# Crystals of space group P6_3/mmc and their calculated formation energy, mean nearest-neighbour distance and density

For 7 crystals of space group P6_3/mmc, the formation energy, mean nearest-neighbour distance and density given below were obtained from PET-OMat-S calculations performed in UPET. Unlike the other quantities, the mean atomic mass is obtained from the formula rather than from the calculations.

| crystal | formation energy (eV/atom) | mean atomic mass (u) | mean nearest-neighbour distance (Å) | density (g/cm³) |
|---|---|---|---|---|
| Na3Sb | −0.433 | 48 | 3.140 | 2.647 |
| NaCuAs | −0.204 | 54 | 2.629 | 4.303 |
| LiAl3 | −0.074 | 22 | 2.833 | 2.240 |
| Fe3Re | −0.018 | 88 | 2.500 | 12.822 |
| V2PC | −0.710 | 36 | 2.160 | 5.387 |
| Pt2Si | −0.469 | 139 | 2.514 | 15.264 |
| Zr2InC | −0.745 | 77 | 2.527 | 6.936 |

Na3Sb has the largest mean nearest-neighbour distance in the table (3.140 Å), and V2PC the smallest mean nearest-neighbour distance (2.160 Å). The data show a tendency for the mean nearest-neighbour distance to be smaller in crystals whose density is higher. Pt2Si and V2PC depart from this tendency. Pt2Si has the higher density (15.264 g/cm³ against 5.387 g/cm³), yet its mean nearest-neighbour distance (2.514 Å) is larger than that of V2PC (2.160 Å).